**Mean nearest-neighbour distance and density of crystals of space group Pmm2 that contain carbon**

Using PET-OMat-S in UPET, we calculated the mean nearest-neighbour distance and density of 11 crystals of space group Pmm2 that contain carbon, and the results are listed below. Mean atomic mass needs no calculation of the crystal. It is fixed by the formula.

| crystal | mean atomic mass (u) | mean nearest-neighbour distance (Å) | density (g/cm³) |
|---|---|---|---|
| CsLuScAsC | 87.95 | 2.627 | 4.68 |
| Ta3NbC4 | 85.47 | 2.270 | 12.19 |
| NbWSiC | 79.21 | 2.320 | 9.53 |
| CrW2MoC4 | 70.46 | 2.150 | 11.69 |
| NbSiSnC | 62.93 | 2.148 | 6.04 |
| Nb4C3N | 52.71 | 2.264 | 7.55 |
| MgInB2C2 | 30.79 | 1.921 | 4.28 |
| Ti2CN | 30.44 | 2.177 | 4.92 |
| GaC2N | 26.94 | 1.689 | 5.21 |
| AlC2N | 16.25 | 1.671 | 3.23 |
| BC2N | 12.21 | 1.552 | 3.42 |

A higher density mostly comes with a higher mean atomic mass in this table, though not in every case. Exceptions exist. For Nb4C3N, the density is 7.55 g/cm³ and the mean atomic mass 52.71 u, for CsLuScAsC they are 4.68 g/cm³ and 87.95 u, so the density of Nb4C3N is higher while its mean atomic mass is lower. The lower density of CsLuScAsC compared with Nb4C3N is explained by volume per atom. Its atoms occupy 31.24 Å³ each, against 11.60 Å³ in Nb4C3N, which more than offsets their higher mass. Density is simply mean atomic mass over volume per atom. Splitting the table, the 4 entries that contain niobium come out at a mean density of 8.83 g/cm³, compared with 5.35 g/cm³ for the remainder. In the series BC2N 3.42 g/cm³, AlC2N 3.23 g/cm³, GaC2N 5.21 g/cm³, only one element changes, moving down its group, but the density does not move in one direction all the way.